The outward shift of the neighbours and defect formation energy shown below were not measured but calculated, with PBE in VASP 6.6.1, for 7 point defects in crystals that contain arsenic.

\begin{tabular}{lrrrr}
\hline
crystal & crystal structure & defect & mean outward shift of neighbours (Å) & defect formation energy (eV) \\
\hline
Al2GaAs2P & Imm2 & Ga vacancy, cell of 29 atoms & -0.07 & 4.11 \\
Ga6SbAs2P3 & P3m1 & Ga vacancy (next to 4 P), cell of 35 atoms & -0.09 & 3.62 \\
Al4SbAs2P & Pm & Al-on-As antisite (site 1 of 2), cell of 32 atoms & 0.04 & 3.28 \\
Al2SbAs & R3m & Sb vacancy, cell of 27 atoms & -0.29 & 2.91 \\
AlGa2Sb2As & Imm2 & Ga vacancy (next to 4 Sb), cell of 29 atoms & -0.38 & 2.14 \\
Al2AsP & P-4m2 & As-on-P antisite, cell of 32 atoms & 0.07 & 0.27 \\
In2AsP & R3m & P-on-As antisite, cell of 28 atoms & -0.07 & 0.00 \\
\hline
\end{tabular}

If we sort the table by outward shift of the neighbours, the As-on-P antisite in Al2AsP comes out on top with 0.07 Å, and the Ga vacancy in AlGa2Sb2As sits at the bottom with −0.38 Å. It is worth checking whether the defect formation energy and the outward shift of the neighbours are related, but in this table there is no clear connection between them.